# Selected films with (110) faces: calculated surface energy and mean nearest-neighbour distance

Listed below are 7 films with (110) faces with their surface energy and mean nearest-neighbour distance. All values were computed with PET-OMat-S+D3(BJ) using UPET 0.3.1.

```
crystal,crystal structure,film,surface energy (J/m²),mean nearest-neighbour distance (Å)
HfSiO4(110),I4_1/amd,7.0 Å,1.57,1.73
SiO2(110),rutile,14.8 Å,1.59,1.74
BAs(110),zinc blende,15.3 Å,1.91,2.05
ZnS(110),zinc blende,9.5 Å,0.69,2.29
NaI(110),rock salt,11.3 Å,0.34,3.13
RbCl(110),CsCl type,11.0 Å,0.29,3.39
Rb2ICl(110),P4/mmm,8.8 Å,0.22,3.48
```

The surface energy is highest for BAs(110) and lowest for Rb2ICl(110), at 1.91 J/m² and 0.22 J/m² respectively. The table shows a broad inverse relation between surface energy and mean nearest-neighbour distance: a higher surface energy usually accompanies a smaller mean nearest-neighbour distance. A deviation: BAs(110) has surface energy 1.91 J/m² and mean nearest-neighbour distance 2.05 Å, while HfSiO4(110) has surface energy 1.57 J/m² and mean nearest-neighbour distance 1.73 Å. Although the surface energy of BAs(110) is higher, its mean nearest-neighbour distance is larger.